**Computed density and volume per atom for crystals of three elements**

For 9 crystals of three elements, the density and volume per atom given below were calculated with PBE in VASP 6.6.1. The mean atomic mass is not a calculated result but follows directly from the chemical formula.

```
crystal	density (g/cm³)	mean atomic mass (u)	volume per atom (Å³)
Al7BN8 (P3m1)	3.2	19	10.0
SrTlB6 (P4/mmm)	5.0	45	14.8
Ga2PN (R3m)	4.7	46	16.2
Cd2SO (P-4m2)	5.4	68	21.2
Mg3Cd2Te3 (P4/mmm)	5.1	85	27.9
PtSiGe4 (F-43m)	7.5	86	19.0
TaRuGe3 (P4/mmm)	8.9	100	18.6
TaPd2Ge3 (P6/mmm)	6.1	102	27.5
MnBi4Se7 (C2/m)	7.2	120	27.6
```

Crystals with a larger volume per atom tend to have a higher mean atomic mass as well. The trend does not hold for Cd2SO relative to TaRuGe3. The volume per atom is larger for Cd2SO (21.2 Å³) than for TaRuGe3 (18.6 Å³), while the mean atomic mass is lower for Cd2SO (68 u) than for TaRuGe3 (100 u). Mg3Cd2Te3 has the largest volume per atom in the table, at 27.9 Å³, and Al7BN8 the smallest, at 10.0 Å³.

PBE tends to give slightly larger volumes than measured, which makes the densities slightly too low.